For each of 12 crystals of space group P4/mbm, the elastic constant C13 and volume per atom were calculated with MACE-MPA-0 in MACE and entered in the table below.

\begin{tabular}{lrr}
\hline
crystal & C13 (GPa) & volume per atom (Å³) \\
\hline
Y3Ag2 & 41 & 26.550 \\
Cs3PtF5 & 16 & 24.257 \\
Cs3CuF5 & 14 & 23.793 \\
La2Cu2Ag & 47 & 23.750 \\
Ga3Ge2 & 44 & 19.675 \\
Al3Ge2 & 54 & 17.855 \\
Hf2AlNi2 & 116 & 16.157 \\
HfPbO3 & 111 & 14.227 \\
SrHfO3 & 94 & 13.958 \\
MgHfO3 & 85 & 12.368 \\
Nb2MnB2 & 215 & 11.355 \\
MnCr2B2 & 177 & 8.825 \\
\hline
\end{tabular}

The largest volume per atom belongs to Y3Ag2 (26.550 Å³) and the smallest to MnCr2B2 (8.825 Å³). Sorting the table by elastic constant C13 shows the volume per atom decreasing for the most part. Hf2AlNi2 and MgHfO3 do not fit the pattern. With 116 GPa, Hf2AlNi2 has a higher elastic constant C13 than MgHfO3 with 85 GPa, yet the volume per atom of Hf2AlNi2 (16.157 Å³) is larger than that of MgHfO3 (12.368 Å³). Dividing the table by whether the crystals contain oxygen gives a mean volume per atom of 13.518 Å³ for the 3 that do and 19.135 Å³ for those that do not.